**The change in volume per atom, gap between filled and empty levels and distance to the site's neighbours of point defects in crystals that contain oxygen**

The table collects calculated change in volume per atom, gap between filled and empty levels and distance to the site's neighbours for 10 point defects in crystals that contain oxygen. The method was PBEsol, and the unnamed program.

```
crystal,crystal structure,defect,change in volume (%),gap between filled and empty levels (eV),mean distance to neighbours (Å)
MgGeO3,R-3,"S-doped, cell of 40 atoms",3.8,2.976,2.26
MgO,rock salt,"Pb-doped, cell of 54 atoms",4.0,2.642,2.34
SiO2,Ibam,"H-doped, cell of 54 atoms",3.2,1.182,1.77
NbAlO4,C2/m,"P-doped, cell of 48 atoms",2.3,0.642,2.28
BeO,wurtzite,6.25% P,6.7,0.456,2.00
Ta3VO10,Amm2,"Mo-doped, cell of 42 atoms",1.8,0.039,1.87
MgZn4O5,C2/m,"Al-doped, cell of 30 atoms",0.9,0.000,1.97
Mg3Nb6O11,P-3m1,"W-doped, cell of 40 atoms",-0.5,0.000,2.09
Al3GaO6,Cm,"Zn-doped, cell of 30 atoms",1.9,0.000,2.08
Zn3GaInO6,R3m,"Sn-doped, cell of 44 atoms",0.5,0.000,2.12
```

There is a tendency for gap between filled and empty levels and change in volume per atom to go together: a larger gap between filled and empty levels generally comes with a larger change in volume per atom. An exception is S-doped MgGeO3: its gap between filled and empty levels is larger than that of BeO with 6.25% P (2.976 eV against 0.456 eV), yet its change in volume per atom is smaller (3.8 % against 6.7 %). Dividing the table into the 4 crystals that contain magnesium and those that do not gives mean gap between filled and empty levels values of 1.405 eV and 0.387 eV respectively.